This table gathers calculated values of the work function and density of states near the Fermi level for 8 films with (100) faces. All of them come from PW91 calculations run in VASP. Before these calculations, the crystal structures had been relaxed with a different method, PBEsol.

```
crystal	crystal structure	film	work function (eV)	DOS within 0.2 eV of the Fermi level (states/eV per atom)
HfTiSi2(100)	Pmn2_1	3.7 Å	4.173	0.721
TiSi(100)	Cmmm	14.5 Å	3.841	0.661
CaCoNiP2(100)	I-4m2	7.7 Å	3.946	0.586
ScAu2(100)	I4/mmm	8.8 Å	3.983	0.554
Ni2Si(100)	Pnma	9.8 Å	4.699	0.479
CuAg2Sn(100)	P2_1/m	14.6 Å	4.339	0.296
PtSi(100)	–	11 Å, Si at the surface	4.974	0.277
Si3C(100)	Pmn2_1	5.0 Å	4.561	0.185
```

Among all entries, PtSi(100) shows the largest work function and TiSi(100) the smallest work function, with values of 4.974 eV and 3.841 eV respectively. Across the table, crystals with a larger work function mostly have a lower density of states near the Fermi level, although the link is not strict. A counterexample appears with HfTiSi2(100) and CaCoNiP2(100): with 4.173 eV against 3.946 eV, HfTiSi2(100) has the larger work function, and still its density of states near the Fermi level is higher, at 0.721 states/eV per atom compared with 0.586 states/eV per atom. A mean work function of 4.450 eV is found for the 5 crystals that contain silicon, and one of 4.089 eV for the remaining crystals.